### Calculated volume per atom, maximum atomic spin moment, minimum direct gap and density of crystals of space group R-3 that contain oxygen

The following table gives volume per atom, maximum atomic spin moment, minimum direct gap and density for each of 8 crystals of space group R-3 that contain oxygen, as calculated at the r2SCAN level in VASP 6.6.1.

| crystal | volume per atom (Å³) | max. spin moment of an atom (μB) | minimum direct gap (eV) | density (g/cm³) |
|---|---|---|---|---|
| NiSnO3 | 11.127 | 1.68 | 2.00 | 6.727 |
| CoSnO3 | 11.376 | 2.69 | 1.09 | 6.587 |
| CrGeO3 | 12.678 | 2.72 | 0.78 | 4.522 |
| TiMnO3 | 10.779 | 4.43 | 1.99 | 4.646 |
| MnSiO3 | 9.461 | 4.49 | 3.59 | 4.599 |
| MnGeO3 | 10.441 | 4.51 | 2.10 | 5.585 |
| ZrMnO3 | 12.245 | 4.51 | 2.97 | 5.266 |
| MnSnO3 | 12.067 | 4.53 | 1.02 | 6.100 |

Among these crystals, MnSnO3 has the largest maximum atomic spin moment (4.53 μB), while NiSnO3 has the smallest (1.68 μB). For these crystals, knowing the minimum direct gap says little about the maximum atomic spin moment. Averaged over the 5 crystals that contain manganese, the maximum atomic spin moment is 4.49 μB. For the remaining crystals the average is 2.36 μB. A similar minimum direct gap does not imply a similar maximum atomic spin moment here. For NiSnO3 the minimum direct gap is 2.00 eV and the maximum atomic spin moment 1.68 μB, for TiMnO3 the minimum direct gap is 1.99 eV and the maximum atomic spin moment 4.43 μB.